For 14 crystals of space group C2/m that contain oxygen, the band gaps given here were computed at the PBE0 level using VASP 6.6.1. The crystal structures used here had previously been relaxed with PBE. The mean atomic mass given in the table is derived from the composition alone.

| crystal | band gap (eV) | mean atomic mass (u) |
|---|---|---|
| V2Mn2O7 | 2.0 | 29.4 |
| AlIn2Cu3O6 | 2.7 | 45.3 |
| AlInCu2O4 | 2.9 | 41.6 |
| LiCuO2 | 2.9 | 25.6 |
| Y4NbBi2SbO14 | 3.9 | 55.1 |
| TiGe3O8 | 4.2 | 32.8 |
| TiSi3O8 | 4.3 | 21.7 |
| Sc2AlCu3O6 | 4.4 | 33.6 |
| Hf3GeO8 | 4.6 | 61.3 |
| Hf3TiO8 | 4.8 | 59.3 |
| Ta2O5 | 5.4 | 63.1 |
| Cd2P2O7 | 5.4 | 36.3 |
| ZrSi3O8 | 5.6 | 25.3 |
| HfSi3O8 | 6.0 | 32.6 |

Comparing the mean atomic mass with the band gap across the table reveals no consistent pattern.